We calculate degree of spin polarisation near the Fermi level, mean nearest-neighbour distance and density for 6 crystals that contain zinc with WC, using SIESTA 5.4.2, and list them below.

```
crystal	degree of spin polarisation (%)	mean nearest-neighbour distance (Å)	density (g/cm³)
Mn3Zn4Ni (Cmmm)	48.42	2.57	8.1
Mn3Zn4Cu (Cmmm)	48.80	2.58	8.1
Mn3Zn4Ag (Cmmm)	52.35	2.61	8.2
Mn3Zn4Au (Cmmm)	48.55	2.62	9.5
Mn3Zn4Pt (Cmmm)	50.55	2.62	9.7
Mn2Zn2Te3Se (P3m1)	7.40	2.79	6.6
```

As a rule, where the density is higher, the degree of spin polarisation near the Fermi level is higher too. Not every pair follows the rule. The density of Mn3Zn4Au is higher than that of Mn3Zn4Cu, 9.5 g/cm³ against 8.1 g/cm³, yet its degree of spin polarisation near the Fermi level, 48.55 %, is lower than that of Mn3Zn4Cu, 48.80 %.